# Table of volume per atom and density for crystals with the cubic Laves structure

Listed are 19 crystals with the cubic Laves structure and their volume per atom and density. The calculations used PBE and were carried out in VASP 6.6.1. The mean atomic mass is taken from the formula of each crystal. It is not a result of the calculations.

```
crystal,mean atomic mass (u),volume per atom (Å³),density (g/cm³)
CsRb2,101.3,100.9,1.67
Cs2B,92.2,50.8,3.01
K2Ti,42.0,39.4,1.77
Sb2As,106.1,27.0,6.52
Na2Zr,45.7,25.6,2.96
In2Fe,95.2,23.3,6.78
Cd2As,99.9,22.6,7.33
Zr2Ti,76.8,22.1,5.77
Ta2Br,147.3,21.5,11.40
Zr2Mo,92.8,20.6,7.50
Au2Ge,155.5,20.1,12.84
Ti2Cl,43.7,19.5,3.72
TiTa2,136.6,19.1,11.87
Au2Ir,195.4,17.8,18.20
MnRh2,86.9,15.6,9.27
Pd2Os,134.4,15.3,14.56
Cu2Au,108.0,13.9,12.86
TiSi2,34.7,13.8,4.17
Cu2Os,105.8,12.4,14.15
```

In most pairs of crystals, the one with the higher density has the smaller volume per atom. Not every crystal fits. Ta2Br has the higher density (11.40 g/cm³, against 4.17 g/cm³ for TiSi2) but the larger volume per atom (21.5 Å³, against 13.8 Å³). Ta2Br is denser than TiSi2 despite its larger volume per atom. Its atoms are simply heavier on average, at 147.3 u against 34.7 u. Among these crystals, CsRb2 has the largest volume per atom (100.9 Å³) and Cu2Os the smallest volume per atom (12.4 Å³).